Crystals that contain tellurium: calculated mean nearest-neighbour distance and density

For 8 crystals that contain tellurium, the mean nearest-neighbour distance and density were calculated in VASP 6.6.1 at the rev-vdW-DF2 level and are listed below. The column for mean atomic mass follows from each formula and is not an output of the calculations.

| crystal | mean nearest-neighbour distance (Å) | density (g/cm³) | mean atomic mass (u) |
|---|---|---|---|
| Zr2TeS3 (Pmn2_1) | 2.58 | 4.6 | 67.70 |
| Zn2TeS (P-4m2) | 2.45 | 5.0 | 72.60 |
| ScSiTe3 (P-31m) | 2.57 | 5.0 | 91.17 |
| Mo4TeS7 (R3m) | 2.44 | 5.4 | 61.32 |
| Bi2TeS2 (I4_1md) | 2.72 | 6.4 | 121.94 |
| InSb3Te6 (Cm) | 3.02 | 6.4 | 124.57 |
| In3SbTe6 (R3m) | 2.99 | 6.5 | 123.18 |
| TiPtTe4 (P2/m) | 2.74 | 7.8 | 125.56 |

The highest density in the table belongs to TiPtTe4 (7.8 g/cm³), the lowest to Zr2TeS3 (4.6 g/cm³). Mean atomic mass and density tend to rise together here, with some exceptions. One exception: Zn2TeS has the higher mean atomic mass (72.60 u against 61.32 u for Mo4TeS7), yet its density (5.0 g/cm³) is lower than that of Mo4TeS7 (5.4 g/cm³). The lower density of Zn2TeS despite its heavier atoms comes from the space they occupy, 24.111 Å³ per atom against 18.982 Å³ for Mo4TeS7. InSb3Te6 and TiPtTe4 have nearly the same mean atomic mass (124.57 u and 125.56 u) but clearly different densities (6.4 g/cm³ and 7.8 g/cm³).